## Crystals that contain lithium and their calculated electronic permittivity, mean nearest-neighbour distance and band gap

The table below gives the electronic permittivity, mean nearest-neighbour distance and band gap of 10 crystals that contain lithium. I calculated all values with PBE in Quantum ESPRESSO 7.5.

```
crystal	electronic relative permittivity	mean nearest-neighbour distance (Å)	band gap (eV)
LiGaC (P6_3/mmc)	11.2	2.219	1.1
Li2PtH4 (I4/mmm)	4.6	1.817	1.9
Li2Se (antifluorite)	4.3	2.598	3.0
KLi6BiO6 (R-3m)	3.8	2.057	1.5
Li8PbO6 (R-3)	3.7	1.946	2.4
LiBr (NiAs type)	3.4	2.752	4.9
Li2BrCl (P4/mmm)	3.2	2.666	5.5
Na3LiI4 (P-43m)	2.7	2.923	3.8
Li2HfF6 (P-31m)	2.2	2.032	7.7
Na2LiAlF6 (Fm-3m)	1.9	2.019	6.5
```

The electronic permittivity ranges from 1.9 for Na2LiAlF6 to 11.2 for LiGaC. As a tendency, the band gap and the electronic permittivity run in opposite directions: the crystals whose band gap is larger mostly have an electronic permittivity that is lower. The tendency does not hold for Li2PtH4 and KLi6BiO6. The band gap is 1.9 eV for Li2PtH4 and 1.5 eV for KLi6BiO6, so it is larger for Li2PtH4, whereas the electronic permittivity of Li2PtH4 (4.6) is higher than that of KLi6BiO6 (3.8).